We calculated the maximum atomic spin moments of 9 crystals that contain manganese. The method was rSCAN, and the program was GPAW. The results fill the table below. Before these calculations, the structures had been relaxed with PBE. Unlike the other values, the mean atomic mass is fixed by the formula alone.

```json
[
  {"crystal": "MnCdTe2 (R3m)", "max. spin moment of an atom (μB)": 4.3, "mean atomic mass (u)": 105.64},
  {"crystal": "MnHgTe2 (R3m)", "max. spin moment of an atom (μB)": 4.3, "mean atomic mass (u)": 127.68},
  {"crystal": "Mn5CuSe6 (R-3)", "max. spin moment of an atom (μB)": 4.2, "mean atomic mass (u)": 67.67},
  {"crystal": "MnPt (P4/mmm)", "max. spin moment of an atom (μB)": 3.9, "mean atomic mass (u)": 125.01},
  {"crystal": "MgMn3Cu2O8 (R-3m)", "max. spin moment of an atom (μB)": 3.0, "mean atomic mass (u)": 31.73},
  {"crystal": "Ba2HfMnO6 (P4/mmm)", "max. spin moment of an atom (μB)": 3.0, "mean atomic mass (u)": 60.41},
  {"crystal": "Li2MgMn3O8 (R-3m)", "max. spin moment of an atom (μB)": 2.9, "mean atomic mass (u)": 23.64},
  {"crystal": "MnCoB2 (Amm2)", "max. spin moment of an atom (μB)": 2.3, "mean atomic mass (u)": 33.87},
  {"crystal": "Mn3FeSi4 (R3)", "max. spin moment of an atom (μB)": 2.0, "mean atomic mass (u)": 41.62}
]
```

The mean atomic mass and the maximum atomic spin moment tend to rise together. Where the mean atomic mass is higher, the maximum atomic spin moment is usually larger too. Mn3FeSi4 and MgMn3Cu2O8 go against the trend. The mean atomic mass is 41.62 u for Mn3FeSi4 and 31.73 u for MgMn3Cu2O8. But the maximum atomic spin moment is 2.0 μB for Mn3FeSi4 and 3.0 μB for MgMn3Cu2O8, so it is smaller for Mn3FeSi4.